**Exercise: ionisation energy, minimum direct gap and mean nearest-neighbour distance for films that contain antimony**

The ionisation energy, minimum direct gap and mean nearest-neighbour distance of 11 films that contain antimony were calculated with PBE. The program was VASP. The results are in the table.

```
crystal,crystal structure,film,ionisation energy (eV),minimum direct gap (eV),mean nearest-neighbour distance (Å)
BiSbO4(010),Cmmm,7.4 Å,6.148,2.095,2.06
KSbS2(001),C2/c,11.9 Å,4.781,1.468,2.63
Al2InSb2As(010),Cm,4.4 Å,5.126,1.407,2.55
In2SbAs(11-20),P3m1,6.8 Å,4.978,1.045,2.71
Al2GaSbAs2(010),–,"12 Å, Sb at the surface",4.571,0.920,2.49
BaMg2Sb2(10-11),P-3m1,11.2 Å,4.610,0.822,2.95
Al3Ga3Sb3As2P(10-10),P31m,18.8 Å,4.515,0.809,2.50
GaIn4Sb3As2(11-20),R3m,6.8 Å,4.750,0.634,2.70
SrCd2Sb2(11-20),P-3m1,9.6 Å,3.985,0.632,2.97
AgSbTe2(11-20),R-3m,8.7 Å,4.256,0.548,2.79
SrIn2SbP(11-20),P6_3mc,4.4 Å,3.765,0.530,2.71
```

As a rule, the ionisation energy is higher in the crystals whose minimum direct gap is larger. The rule is not strict. The trend has exceptions. One is Al2GaSbAs2(010). Its minimum direct gap is 0.920 eV, above the 0.634 eV of GaIn4Sb3As2(11-20). But its ionisation energy, 4.571 eV, is lower than the 4.750 eV of GaIn4Sb3As2(11-20). Of all the crystals, BiSbO4(010) has the largest minimum direct gap. It is 2.095 eV. At the other end stands SrIn2SbP(11-20), with 0.530 eV.